### Results for films that contain tin: work function and density of states near the Fermi level

Calculations with LDA, carried out in SIESTA, gave the work function and density of states near the Fermi level of 11 films that contain tin shown in the table. Before the properties were calculated, each structure had been relaxed at the PBE level.

```json
[
  {"crystal": "Cu3Sn(100)", "crystal structure": "Pmmn", "film": "6.5 Å", "work function (eV)": 4.77, "DOS within 0.2 eV of the Fermi level (states/eV per atom)": 0.43},
  {"crystal": "Nb2VSn(010)", "crystal structure": "Ama2", "film": "3.7 Å", "work function (eV)": 4.63, "DOS within 0.2 eV of the Fermi level (states/eV per atom)": 1.18},
  {"crystal": "Si2Ge2SnC(010)", "crystal structure": "Cm", "film": "5.5 Å", "work function (eV)": 4.59, "DOS within 0.2 eV of the Fermi level (states/eV per atom)": 0.35},
  {"crystal": "NiCuAgSn(110)", "crystal structure": "F-43m", "film": "8.9 Å", "work function (eV)": 4.55, "DOS within 0.2 eV of the Fermi level (states/eV per atom)": 0.46},
  {"crystal": "CuAuSn2(010)", "crystal structure": "Imm2", "film": "5.3 Å", "work function (eV)": 4.45, "DOS within 0.2 eV of the Fermi level (states/eV per atom)": 0.60},
  {"crystal": "Cd2Ni3Sn2(110)", "crystal structure": "C2/m", "film": "11.6 Å", "work function (eV)": 4.41, "DOS within 0.2 eV of the Fermi level (states/eV per atom)": 0.66},
  {"crystal": "PdSn(010)", "crystal structure": "Pnma", "film": "6.0 Å", "work function (eV)": 4.37, "DOS within 0.2 eV of the Fermi level (states/eV per atom)": 0.55},
  {"crystal": "Ni3Cu2Sn2(001)", "crystal structure": "C2/m", "film": "14.5 Å", "work function (eV)": 4.28, "DOS within 0.2 eV of the Fermi level (states/eV per atom)": 0.65},
  {"crystal": "GaSn(100)", "crystal structure": "I-4m2", "film": "13.9 Å", "work function (eV)": 4.23, "DOS within 0.2 eV of the Fermi level (states/eV per atom)": 0.35},
  {"crystal": "AuSn2(100)", "crystal structure": "Pbca", "film": "7.1 Å", "work function (eV)": 4.20, "DOS within 0.2 eV of the Fermi level (states/eV per atom)": 0.46},
  {"crystal": "NbSn2(010)", "crystal structure": "Fddd", "film": "5.0 Å", "work function (eV)": 4.09, "DOS within 0.2 eV of the Fermi level (states/eV per atom)": 0.71}
]
```

The work function and the density of states near the Fermi level did not show any consistent trend with respect to each other in this set. Of the crystals in the table, Cu3Sn(100) had the largest work function (4.77 eV) and NbSn2(010) the smallest work function (4.09 eV).